This table collects 6 nitrogen interstitials. Their maximum atomic spin moment and gap between filled and empty levels were calculated with VASP at the r2SCAN level. The structures used here were relaxed beforehand with PBE.

```
crystal     crystal structure                            defect  max. spin moment of an atom (μB)  gap between filled and empty levels (eV)
ZrSi5N8                   I-4  N interstitial, cell of 29 atoms                             0.312                                      0.76
Si3N4                   I-43d  N interstitial, cell of 29 atoms                             0.336                                      1.11
ScAlGaN3                 P3m1  N interstitial, cell of 37 atoms                             0.439                                      1.06
Al2Ga3InN6               P3m1  N interstitial, cell of 37 atoms                             0.460                                      0.76
AlB2N3                 Cmc2_1  N interstitial, cell of 49 atoms                             0.498                                      1.48
Si5GeN8                    Pm  N interstitial, cell of 29 atoms                             0.592                                      1.81
```

There is a general trend in the table for the gap between filled and empty levels to be larger where the maximum atomic spin moment is larger. The trend does not hold for the N interstitial in Al2Ga3InN6 and the N interstitial in Si3N4. The N interstitial in Al2Ga3InN6 has a larger maximum atomic spin moment than the N interstitial in Si3N4 (0.460 μB and 0.336 μB). Its gap between filled and empty levels of 0.76 eV is still smaller than the 1.11 eV of the N interstitial in Si3N4.